### Crystals that contain titanium, with calculated formation energy and density

Calculations with rev-vdW-DF2 in CP2K gave the formation energy and density shown here. The table contains 17 crystals that contain titanium.

| crystal | structure | formation energy (eV/atom) | density (g/cm³) |
|---|---|---|---|
| TiMoS4 | P-6m2 | -1.2380 | 4.11 |
| Ti4Se7S | P3m1 | -1.2049 | 4.97 |
| HfTiSn2Se3S5 | Pm | -0.9103 | 5.10 |
| TiNbN2 | P4/mmm | -1.5823 | 6.85 |
| Ti3SnS8 | P-4m2 | -0.9579 | 3.68 |
| ZrTi2SnS8 | P2 | -1.2494 | 3.70 |
| HfTiTa2Si8 | P2 | -0.4601 | 7.56 |
| TiTa | CsCl type | 0.1157 | 11.02 |
| TiPdGe | P4/nmm | -0.4173 | 7.72 |
| HfTiS4 | P2/m | -1.6505 | 4.89 |
| ZrTi2S6 | P-3m1 | -1.6130 | 3.53 |
| TiAlRu | Amm2 | -0.4029 | 6.31 |
| Ti6TaWC8 | P2/m | -0.8781 | 7.57 |
| Ti2ReWS8 | Pmm2 | -1.1121 | 5.45 |
| HfTiNb2Si4 | Pmmm | -0.3897 | 6.77 |
| Ti2CuRu | P4/mmm | -0.3988 | 7.50 |
| Ti4Pd3PtGe4 | P-43m | -0.6517 | 7.81 |

Among these crystals, the density is highest for TiTa (11.02 g/cm³). It is lowest for ZrTi2S6 (3.53 g/cm³). The formation energy mostly rises with the density. Crystals with a higher density usually show a higher formation energy. TiNbN2 and Ti3SnS8 form an exception. The density of TiNbN2 is 6.85 g/cm³, against 3.68 g/cm³ for Ti3SnS8. The formation energy of TiNbN2 is -1.5823 eV/atom, which is lower than the -0.9579 eV/atom of Ti3SnS8. Split the table by whether the crystals contain sulfur. The 8 that do have a mean density of 4.43 g/cm³. The others average 7.68 g/cm³. TiNbN2 and HfTiNb2Si4 agree closely in density, with 6.85 g/cm³ and 6.77 g/cm³. They differ clearly in formation energy, with -1.5823 eV/atom and -0.3897 eV/atom.